The table below lists the mean nearest-neighbour distance, band gap and density of 17 crystals of three elements, calculated with r2SCAN+rVV10 in the unnamed plane-wave code. The mean atomic mass in the table is not a result of the calculations but follows directly from the formula.

```
crystal,mean nearest-neighbour distance (Å),mean atomic mass (u),band gap (eV),density (g/cm³)
LaYO3 (C2/m),2.2968,55.2,4.35,6.1
Ca3MgO4 (P4/mmm),2.2316,26.1,4.35,3.4
AlB3N4 (Imm2),1.4958,14.4,3.03,2.4
GeSn3O8 (C2/m),1.9562,46.4,1.82,6.8
CdPbS2 (P3m1),2.6011,95.9,1.36,5.4
GaAgO2 (R-3m),2.0139,52.4,1.10,7.3
W4TeSe7 (Cm),2.5458,118.0,1.08,9.2
In2SeS (Cm),2.5549,85.2,1.03,5.1
WTeS (R3m),2.5235,114.5,0.75,8.8
YNiBi (half-Heusler),2.7804,118.9,0.30,8.9
Cd2SeS (P4/nmm),2.7042,84.0,0.17,6.5
Ni3W2Si (P6_3/mmc),2.4431,95.3,0.00,13.3
Co2Ni3Si10 (I4/mmm),2.2873,38.3,0.00,5.0
LaInSb (I4_1md),3.0282,125.2,0.00,6.8
ZrMoSe4 (P-6m2),2.6172,83.8,0.00,6.1
In2PN (P-3m1),2.4866,68.7,0.00,6.9
Si5Ge4C (Imm2),2.2003,44.3,0.00,4.0
```

The lowest density is obtained for AlB3N4 (2.4 g/cm³) and the highest density for Ni3W2Si (13.3 g/cm³). A higher mean atomic mass mostly goes together with a higher density in this table. A counterexample is given by CdPbS2 and GaAgO2. Although CdPbS2 has the higher mean atomic mass (95.9 u against 52.4 u), a lower density is obtained for it (5.4 g/cm³ against 7.3 g/cm³). The lower density of CdPbS2 compared with GaAgO2 is due to the larger volume per atom (29.37 Å³, against 11.84 Å³). This outweighs the heavier atoms of CdPbS2, because density is mean atomic mass over volume per atom. The 3 crystals that contain tungsten have a mean density of 10.4 g/cm³. For the remaining crystals it is 5.8 g/cm³. Similar mean atomic mass does not mean similar density here: CdPbS2 and Ni3W2Si are at 95.9 u and 95.3 u in mean atomic mass, but at 5.4 g/cm³ and 13.3 g/cm³ in density.